### Crystals of four elements: maximum atomic spin moment, density of states near the Fermi level and degree of spin polarisation near the Fermi level

Listed below are maximum atomic spin moment, density of states near the Fermi level and degree of spin polarisation near the Fermi level of 10 crystals of four elements. Every value was calculated with PBEsol using the unnamed plane-wave code. These calculations say nothing about whether each crystal can be made, and a few exist only on paper.

| crystal | structure | max. spin moment of an atom (μB) | DOS within 0.2 eV of the Fermi level (states/eV per atom) | degree of spin polarisation (%) |
|---|---|---|---|---|
| Mn2GaCo4Ge | R-3m | 2.72 | 0.41 | 88.67 |
| Zn3CrAs2Cl2 | Cmm2 | 3.31 | 0.24 | 84.48 |
| FeCo3Ni3Pt | Pmm2 | 2.52 | 1.00 | 66.14 |
| MnZnNiRh | Pmmm | 3.43 | 0.47 | 47.42 |
| ZrHfV2N4 | P4/mmm | 0.73 | 0.72 | 37.57 |
| In2Co3Ag3Bi2 | Pmm2 | 1.25 | 0.53 | 36.21 |
| CoCuPtRu | P4mm | 0.47 | 0.88 | 19.30 |
| Sr2LiRuO6 | I4/m | 0.17 | 0.53 | 17.56 |
| Sr2MgReS6 | I4/m | 0.11 | 0.51 | 8.94 |
| YMn2GeC | Cmcm | 1.16 | 0.59 | 1.60 |

- Of the crystals in the table, MnZnNiRh has the largest maximum atomic spin moment, 3.43 μB, and Sr2MgReS6 the smallest maximum atomic spin moment, 0.11 μB.
- As a rule, a higher degree of spin polarisation near the Fermi level goes with a larger maximum atomic spin moment in this table.
- Mn2GaCo4Ge runs against this: its degree of spin polarisation near the Fermi level is higher than that of MnZnNiRh (88.67 % against 47.42 %), yet its maximum atomic spin moment, 2.72 μB, is smaller than the 3.43 μB of MnZnNiRh.
- The 3 crystals that contain manganese have a mean maximum atomic spin moment of 2.44 μB, the others one of 1.22 μB.